In the table below are the lattice parameter a, band gap and density of 7 crystals of space group Pm-3m. These values were not taken from elsewhere but calculated by us with PBE+D3 in VASP. No calculation stands behind the mean atomic mass, which we obtained from the formula of each crystal.

```
crystal,a (Å),mean atomic mass (u),band gap (eV),density (g/cm³)
Na3BrO,4.57,33,1.941,2.9
Na3IO,4.68,42,2.115,3.4
Al3InN4,4.26,31,1.941,5.4
AlIn3N4,4.56,53,0.484,7.5
Na3ClO,4.49,24,2.118,2.2
Cs3RbH4,6.28,61,1.845,3.3
CsRb3H4,6.10,49,2.472,2.9
```

Among these crystals, Cs3RbH4 has the largest lattice parameter a, at 6.28 Å, while Al3InN4 has the smallest, at 4.26 Å. As the mean atomic mass becomes higher, the lattice parameter a generally becomes larger as well, though a few crystals may depart from this pattern. Against this trend, AlIn3N4 combines a higher mean atomic mass than Na3IO (53 u versus 42 u) with a lattice parameter a that is smaller (4.56 Å versus 4.68 Å). Along Na3ClO 4.49 Å, Na3BrO 4.57 Å, Na3IO 4.68 Å, where only one element is replaced by the next one down its group, each step brings a rise in the lattice parameter a. The 3 crystals that contain oxygen have a mean lattice parameter a of 4.58 Å, against 5.30 Å for the remaining ones.